# Computed maximum atomic spin moment and maximum gap near the Fermi level for antimony-doped crystals

Calculations with PBEsol, carried out in SIESTA 5.4.2, provide the maximum atomic spin moment and maximum gap near the Fermi level of the 8 antimony-doped crystals listed below. Prior to these calculations, all structures were relaxed with PBE.

```
crystal     crystal structure                             defect  max. spin moment of an atom (μB)  max. gap near the Fermi level (eV)
Mg3MnTe4                P-4m2         Sb-doped, cell of 32 atoms                             4.514                               0.245
Mn2CrO6                     –  Sb-doped, sheet, cell of 36 atoms                             2.881                               0.458
MnSe                     R-3m         Sb-doped, cell of 28 atoms                             4.288                               0.796
ZrTi2Pb3O9               Cmm2         Sb-doped, cell of 30 atoms                             0.259                               1.178
Si2GeN4                    Cc         Sb-doped, cell of 28 atoms                             0.217                               1.417
TiSe2O6                P2_1/c         Sb-doped, cell of 36 atoms                             0.207                               1.506
ZrHfGe2O8                 I-4         Sb-doped, cell of 24 atoms                             0.244                               1.842
Mg2GeSnO6                  R3         Sb-doped, cell of 40 atoms                             0.227                               2.075
```

A tendency is apparent: where the maximum atomic spin moment is larger, the maximum gap near the Fermi level is usually smaller. This does not hold for Sb-doped ZrHfGe2O8 and Sb-doped Si2GeN4. The maximum atomic spin moment is 0.244 μB for Sb-doped ZrHfGe2O8 and 0.217 μB for Sb-doped Si2GeN4, whereas the maximum gap near the Fermi level is 1.842 eV for Sb-doped ZrHfGe2O8 and 1.417 eV for Sb-doped Si2GeN4, so that the maximum gap near the Fermi level of Sb-doped ZrHfGe2O8 is larger. At 4.514 μB, the maximum atomic spin moment of Sb-doped Mg3MnTe4 is the largest in this set. That of Sb-doped TiSe2O6, at 0.207 μB, is the smallest.